Films that contain silicon: ionisation energy, electron affinity and band gap

The table lists the ionisation energy, electron affinity and band gap of 11 films that contain silicon. All values were calculated with SCAN in VASP 6.6.1. The crystal structures had been relaxed beforehand with r2SCAN.

```
crystal         crystal structure              film  ionisation energy (eV)  electron affinity (eV)  band gap (eV)
SiC(10-10)                 P6_3mc  10.7 Å, H-capped                     5.2                   2.228          2.945
SiO2(110)                  C222_1             4.4 Å                     8.8                   2.440          6.338
GeSiC2(100)                 P-4m2   7.9 Å, H-capped                     4.9                   2.455          2.433
Si4GeSn(11-20)               P3m1   4.0 Å, H-capped                     5.2                   2.961          2.266
TiSiO4(010)                Pmc2_1            15.3 Å                     6.8                   3.338          3.472
SiSn(100)                    Imm2   8.4 Å, H-capped                     4.7                   3.385          1.318
SiGe(10-10)              wurtzite  16.9 Å, H-capped                     4.4                   3.589          0.854
Si3Sn(100)                   P2/m  11.4 Å, H-capped                     4.6                   3.858          0.740
ZrSiSe(100)                P4/nmm             7.2 Å                     4.9                   4.654          0.211
SiGeO4(100)                  Cmmm            12.1 Å                     8.5                   4.939          3.520
Ge2SiN4(010)               P2_1/m             4.5 Å                     6.2                   5.503          0.713
```

At 8.8 eV, the ionisation energy of SiO2(110) is the highest in the set. The ionisation energy of SiGe(10-10) is the lowest, at 4.4 eV. In general, a higher ionisation energy goes with a larger band gap, with some exceptions. An exception is Ge2SiN4(010). Its ionisation energy is higher than that of GeSiC2(100) (6.2 eV against 4.9 eV), but its band gap is smaller: 0.713 eV against 2.433 eV. The 3 crystals that contain oxygen have a mean ionisation energy of 8.0 eV. The others have a mean of 5.0 eV.